Each row is one of 12 crystals of space group Pmm2. The columns hold maximum zone-centre phonon frequency without LO shift, band gap and volume per atom. The values come from PBEsol calculations run in VASP.

| crystal | max. phonon at Γ, no LO shift (cm⁻¹) | band gap (eV) | volume per atom (Å³) |
|---|---|---|---|
| HgPbTeSe | 136 | 0.0 | 36.78 |
| In4Sb3P | 289 | 0.0 | 32.10 |
| YGaSbP | 299 | 0.0 | 28.82 |
| GaIn3SbAs3 | 229 | 0.0 | 28.22 |
| BeCdTeSe | 464 | 1.0 | 24.82 |
| CaMgAsCl | 333 | 0.0 | 23.58 |
| MgZn5Se6 | 302 | 1.4 | 23.00 |
| Al2GaBAs4 | 572 | 0.7 | 20.36 |
| ZrAg5Sn2 | 191 | 0.0 | 18.83 |
| YCuSO | 483 | 0.0 | 16.63 |
| Al4SbPN2 | 593 | 0.0 | 16.13 |
| HfTi2TaN4 | 698 | 0.0 | 10.13 |

The maximum zone-centre phonon frequency without LO shift ranges from 136 cm⁻¹ for HgPbTeSe to 698 cm⁻¹ for HfTi2TaN4. A higher maximum zone-centre phonon frequency without LO shift tends to go with a smaller volume per atom. BeCdTeSe and ZrAg5Sn2 are one exception to this. The maximum zone-centre phonon frequency without LO shift of BeCdTeSe is higher (464 cm⁻¹ against 191 cm⁻¹). Its volume per atom is larger (24.82 Å³ against 18.83 Å³).